## Films that contain oxygen: work function and density of states near the Fermi level

This table holds calculated work function and density of states near the Fermi level for 6 films that contain oxygen. The method is PBE+D2, and the program is Quantum ESPRESSO 7.5. Before these calculations, the structures had been relaxed with PBEsol.

```
crystal        crystal structure                     film  work function (eV)  DOS within 0.2 eV of the Fermi level (states/eV per atom)
VO2(001)                  rutile                    7.0 Å               4.658                                                       0.45
MgFe2O3(001)                   –  13 Å, Fe at the surface               3.179                                                       0.51
V2O3(0001)                  R-3c                    9.5 Å               3.254                                                       0.54
Ti3O2(10-11)                R-3c                    8.4 Å               2.891                                                       0.63
RuO2(001)                 rutile                    4.6 Å               4.391                                                       0.66
MgFeCoO3(001)                  –  13 Å, Co at the surface               3.884                                                       0.67
```

Between the work function and the density of states near the Fermi level there is no clear pattern here. The work function ranges from 2.891 eV for Ti3O2(10-11) up to 4.658 eV for VO2(001).